## Volumes per atom of crystals of space group P2/m

Using SevenNet-0+D3(BJ) in SevenNet 0.13.0, volumes per atom were calculated for 18 crystals of space group P2/m, and the table gives the results. Mean atomic masses are taken from the formula and are not results of the calculations.

| crystal | volume per atom (Å³) | mean atomic mass (u) |
|---|---|---|
| YScAl2N4 | 10.7 | 30.5 |
| ZrHfS4 | 21.6 | 66.3 |
| ZrHf2TiO8 | 12.2 | 52.0 |
| RbKBi2F8 | 17.8 | 57.9 |
| HfSnSe2S2 | 23.0 | 86.5 |
| CaMgCd2Cl8 | 24.9 | 47.7 |
| HfPtS4 | 18.8 | 83.6 |
| NaMgHBr2 | 20.2 | 41.6 |
| Hf3TiS8 | 20.6 | 70.0 |
| BiSbTe3 | 32.5 | 142.7 |
| HfSeS | 22.8 | 96.5 |
| Y4AlGaIn4N10 | 12.6 | 52.6 |
| ZrSi3S8 | 19.6 | 36.0 |
| ZrHfSe4 | 24.2 | 97.6 |
| Li6LaYP4 | 16.1 | 32.8 |
| HfTiS4 | 19.7 | 59.1 |
| TaSbBr8 | 31.4 | 94.2 |
| BiSbSe3 | 27.3 | 113.5 |

At the top of the range, BiSbTe3 reaches a volume per atom of 32.5 Å³. At the bottom stands YScAl2N4 with 10.7 Å³. The mean atomic mass and the volume per atom tend to rise together: a crystal whose mean atomic mass is higher usually has a larger volume per atom. HfPtS4 runs against this: its mean atomic mass is higher than that of CaMgCd2Cl8 (83.6 u against 47.7 u), yet its volume per atom, 18.8 Å³, is smaller than the 24.9 Å³ of CaMgCd2Cl8.